We calculated the minimum direct gaps for 17 crystals of space group I-4m2 with PBE0 in VASP. The results are given in the table. All crystal structures had been relaxed beforehand with PBE. Only the mean atomic mass was independent of the calculations, being fixed by the formula of each crystal.

```
crystal,mean atomic mass (u),minimum direct gap (eV)
Al3As2P,43.6,3.24
Ga3AsP2,57.7,2.60
ZnCd2Te3,112.2,2.14
Al2Ga3Sb5,87.2,1.34
TiSnS4,49.1,2.04
ZrSiO4,30.6,5.74
ZrHfO4,55.6,6.66
Al3AsP2,36.3,3.30
ZnCd2Se2S,80.0,2.43
In3As2P,87.5,0.94
HgPb4S5,119.0,2.25
ZrTiO4,33.8,4.72
Ga3As2P,65.0,2.03
Cd4HgS5,81.1,2.18
Al2Ga3P5,41.8,2.92
VGaO4,30.8,2.51
Si2Ge3Sn,65.5,1.40
```

The table showed a tendency for the mean atomic mass to be lower in crystals whose minimum direct gap was larger. For ZrHfO4 compared with VGaO4, the tendency was reversed. The minimum direct gap was 6.66 eV against 2.51 eV, while the mean atomic mass was 55.6 u against 30.8 u, so ZrHfO4 had the larger minimum direct gap and still the higher mean atomic mass. The values Al3As2P 3.24 eV, Ga3As2P 2.03 eV, In3As2P 0.94 eV showed the minimum direct gap falling at each step as one element was taken further down its group.